Films with (010) faces: ionisation energy and band gap

This table contains calculated values of ionisation energy and band gap for 9 films with (010) faces. The calculations used r2SCAN and were carried out in VASP 6.6.1. Structures used in these calculations had been relaxed with PBE.

<table>
<tr><th>crystal</th><th>crystal structure</th><th>film</th><th>ionisation energy (eV)</th><th>band gap (eV)</th></tr>
<tr><td>AlIn2AsP2(010)</td><td>Imm2</td><td>12.4 Å</td><td>5.42</td><td>1.6</td></tr>
<tr><td>GaAlN2(010)</td><td>Cm</td><td>6.3 Å</td><td>6.11</td><td>2.7</td></tr>
<tr><td>SnSiO4(010)</td><td>Cmmm</td><td>13.0 Å</td><td>7.61</td><td>1.9</td></tr>
<tr><td>GaIn5As6(010)</td><td>Cm</td><td>6.5 Å</td><td>5.11</td><td>0.8</td></tr>
<tr><td>Al2Ga2InAs5(010)</td><td>Cm</td><td>8.2 Å</td><td>5.39</td><td>1.5</td></tr>
<tr><td>Sb4Te5Se(010)</td><td>C2/m</td><td>8.5 Å</td><td>5.10</td><td>1.0</td></tr>
<tr><td>GaCuSeS(010)</td><td>Cc</td><td>11.7 Å</td><td>5.38</td><td>1.3</td></tr>
<tr><td>TaNbO5(010)</td><td>Cm</td><td>9.6 Å</td><td>6.51</td><td>2.5</td></tr>
<tr><td>Zn2Hg3Te4Se(010)</td><td>Cm</td><td>4.5 Å</td><td>5.50</td><td>1.8</td></tr>
</table>

Of all entries, SnSiO4(010) has the highest ionisation energy, 7.61 eV, and Sb4Te5Se(010) the lowest, 5.10 eV. Crystals with a higher ionisation energy mostly have a larger band gap as well. Compare SnSiO4(010) (ionisation energy 7.61 eV, band gap 1.9 eV) with GaAlN2(010) (ionisation energy 6.11 eV, band gap 2.7 eV). Here the crystal with the higher ionisation energy has the smaller band gap. Of the crystals in the table, 3 contain indium. Their mean ionisation energy is 5.31 eV, compared with 6.04 eV for the others.